Below are 10 point defects in crystals that contain iridium. Their change in volume per atom, distance to the site's neighbours and density of states near the Fermi level come from PBE calculations carried out in VASP 6.6.1.

| crystal | crystal structure | defect | change in volume (%) | mean distance to neighbours (Å) | DOS within 0.4 eV of the Fermi level (states/eV per atom) |
|---|---|---|---|---|---|
| Ni2PtIrSi4 | Pm | 25% Pd, −1% biaxial strain in the (100) plane | 1.7 | 2.6425 | 0.275 |
| Ir2P | antifluorite | Au-doped, cell of 24 atoms | 1.0 | 2.5316 | 0.278 |
| AlCu6Ir | P4/mmm | Au-doped, cell of 32 atoms | 1.0 | 2.6608 | 0.368 |
| NiPtIr2Si4 | Pm | 6.25% Ga | 0.7 | 2.6203 | 0.260 |
| ZnIr2Si2 | P-3m1 | 16.7% Ge | 0.4 | 2.5340 | 0.317 |
| ScIr2 | cubic Laves | 6.25% Pt | 0.3 | 2.6448 | 0.780 |
| CuIrMo6 | P4/mmm | 4.17% W | 0.0 | 2.7945 | 0.851 |
| CoPd2IrAs2 | Pmn2_1 | 12.5% Ni | −1.2 | 2.8452 | 0.455 |
| IrRu3O8 | Pmmm | Fe-doped, cell of 24 atoms | −1.8 | 1.9383 | 0.612 |
| TiIrO4 | Cmmm | Fe-doped, cell of 24 atoms | −2.2 | 1.9165 | 0.441 |

Crystals with a higher density of states near the Fermi level mostly have a smaller change in volume per atom. The tendency does not hold for ScIr2 with 6.25% Pt and Fe-doped TiIrO4. Although ScIr2 with 6.25% Pt has the higher density of states near the Fermi level, 0.780 states/eV per atom compared with 0.441 states/eV per atom, its change in volume per atom of 0.3 % is larger than the −2.2 % of Fe-doped TiIrO4. The 3 crystals that contain silicon have a mean density of states near the Fermi level of 0.284 states/eV per atom, the others one of 0.541 states/eV per atom. The highest density of states near the Fermi level belongs to CuIrMo6 with 4.17% W, at 0.851 states/eV per atom. The lowest belongs to NiPtIr2Si4 with 6.25% Ga, at 0.260 states/eV per atom.